## Results for films that contain oxygen: minimum direct gap and electron affinity

The table below lists minimum direct gap and electron affinity for 13 films that contain oxygen. All values were calculated at the HSE06 level with VASP. The calculations were performed on structures previously relaxed with PBE.

```
crystal         crystal structure    film  minimum direct gap (eV)  electron affinity (eV)
GeSnO4(001)                  P2/c  10.1 Å                    2.231                    6.38
AlInCu2O4(010)               C2/m   7.7 Å                    1.288                    4.12
SiO2(001)                P4_12_12  12.4 Å                    5.431                    3.94
LaVO4(100)               I4_1/amd  11.3 Å                    4.585                    3.68
ZnBeO2(11-20)                P3m1   4.5 Å                    4.317                    3.03
Mg3ZnO4(010)                 C2/m   7.6 Å                    2.738                    2.92
PbSbBrO2(100)                I4mm   3.9 Å                    3.517                    2.87
Mg2ZnO3(001)                 Immm  18.1 Å                    2.890                    2.58
ZrHfO4(100)                 I-4m2   8.0 Å                    5.898                    2.27
MgCO3(110)                   Pnma   9.4 Å                    5.869                    2.09
SrCeO3(11-20)                P3m1   9.6 Å                    3.581                    1.48
LaCuSO(11-20)               P-6m2   8.0 Å                    2.953                    1.41
Cs2O(11-20)                  R-3m  10.7 Å                    1.387                    1.35
```

The electron affinity ranges from 1.35 eV for Cs2O(11-20) to 6.38 eV for GeSnO4(001). Sorting the crystals by electron affinity gives no systematic ordering of the minimum direct gap.